The table holds calculated maximum zone-centre phonon frequency without LO shift and net spin moment per atom. It covers 10 crystals of two elements. The method is PBEsol, and the program is VASP.

```
crystal    structure  max. phonon at Γ, no LO shift (cm⁻¹)  net moment per atom (μB)
EuPb3     Cu3Au type                                   107                      1.73
VCo        CsCl type                                   204                      0.91
Fe3Rh          Fm-3m                                   248                      2.26
CoCu2      CdI2 type                                   255                      0.47
NiPt2       fluorite                                   276                      0.54
Fe3Ag     Cu3Au type                                   278                      1.88
SrNi5         P6/mmm                                   288                      0.35
TaFe2    cubic Laves                                   373                      0.77
VC           WC type                                   543                      0.27
VO2         fluorite                                   565                      0.33
```

A higher maximum zone-centre phonon frequency without LO shift tends to go with a smaller net spin moment per atom. Compare Fe3Rh with EuPb3. The maximum zone-centre phonon frequency without LO shift of Fe3Rh, 248 cm⁻¹, is higher than the 107 cm⁻¹ of EuPb3. The net spin moment per atom of Fe3Rh, 2.26 μB, is larger than the 1.73 μB of EuPb3. This goes against the tendency. The maximum zone-centre phonon frequency without LO shift ranges from 107 cm⁻¹ for EuPb3 to 565 cm⁻¹ for VO2. For the 3 crystals that contain vanadium, the maximum zone-centre phonon frequency without LO shift averages 437 cm⁻¹. For all others it averages 261 cm⁻¹.